**Mean nearest-neighbour distance and Poisson's ratio of crystals of four elements from calculation**

For 16 crystals of four elements, the table reports mean nearest-neighbour distance and Poisson's ratio. All entries come from PBEsol calculations run in VASP 6.6.1.

```
crystal      structure  mean nearest-neighbour distance (Å)  Poisson's ratio
CaGaGeH           P3m1                                 2.08           0.1940
Sr2SiGeO6        Fm-3m                                 1.99           0.2128
HfTaNbC3          I4mm                                 2.23           0.2139
Li4BN2Cl        P4/mmm                                 1.87           0.2147
CaMg2SbAs        P-3m1                                 2.81           0.2268
Sr2ZrHfO6         P4/m                                 2.18           0.2424
Ba2RuSnO6        Fm-3m                                 2.19           0.2555
Ga2InAsP2        I-4m2                                 2.42           0.2601
Sc3Ga2InN6        P3m1                                 2.02           0.2763
V4Co4SiGe3       P-43m                                 2.34           0.2865
YAl2InO6         P-3m1                                 1.93           0.2993
Y2ScAlO6         P-6m2                                 2.01           0.3052
Mg4Ag3AuSb4      P-43m                                 2.78           0.3572
Mg4TeSe2S        I-42m                                 2.53           0.3584
ScInCu2O4         C2/m                                 1.90           0.3728
ScGaCu2S4        I-42m                                 2.30           0.4077
```

Values of Poisson's ratio range from 0.1940 for CaGaGeH up to 0.4077 for ScGaCu2S4. In this set, knowing the mean nearest-neighbour distance of a crystal says little about its Poisson's ratio.